**Films with (11-20) faces that contain oxygen: ionisation energy, electron affinity and band gap**

Each of the 9 films with (11-20) faces that contain oxygen in the table was calculated with LDA in SIESTA, and the columns give the ionisation energy, electron affinity and band gap that came out. The crystal structures were relaxed beforehand with PBEsol, a different method from the one used for these values.

\begin{tabular}{lrrrrr}
\hline
crystal & crystal structure & film & ionisation energy (eV) & electron affinity (eV) & band gap (eV) \\
\hline
MgZn2CdO4(11-20) & P3m1 & 8.3 Å & 5.73 & 4.498 & 1.23 \\
MgZnCd2O4(11-20) & P3m1 & 6.8 Å & 5.79 & 4.754 & 1.03 \\
ZnCdO2(11-20) & P3m1 & 10.1 Å & 5.92 & 5.170 & 0.75 \\
TaNbAg2O6(11-20) & R-3 & 5.5 Å & 5.99 & 3.727 & 2.27 \\
MgAlGaO4(11-20) & R3m & 6.3 Å & 6.47 & 3.929 & 2.54 \\
InGaZnO4(11-20) & R3m & 6.6 Å & 6.61 & 4.961 & 1.65 \\
AlGaO3(11-20) & R3c & 4.9 Å & 7.09 & 5.102 & 1.99 \\
LiTaO3(11-20) & R3c & 10.3 Å & 7.10 & 3.795 & 3.31 \\
MgGeO3(11-20) & R-3 & 9.9 Å & 7.13 & 4.644 & 2.49 \\
\hline
\end{tabular}

Sorted from the largest electron affinity to the smallest electron affinity, the list starts with ZnCdO2(11-20) at 5.170 eV and ends with TaNbAg2O6(11-20) at 3.727 eV. Crystals with a larger band gap tend to have a smaller electron affinity, though this is not a strict rule. The tendency does not hold for MgAlGaO4(11-20) and TaNbAg2O6(11-20). The band gap of MgAlGaO4(11-20) is larger, 2.54 eV compared with 2.27 eV, but its electron affinity, 3.929 eV, is larger than that of TaNbAg2O6(11-20), 3.727 eV. The mean electron affinity is 4.846 eV among the 4 crystals that contain zinc and 4.239 eV among the rest.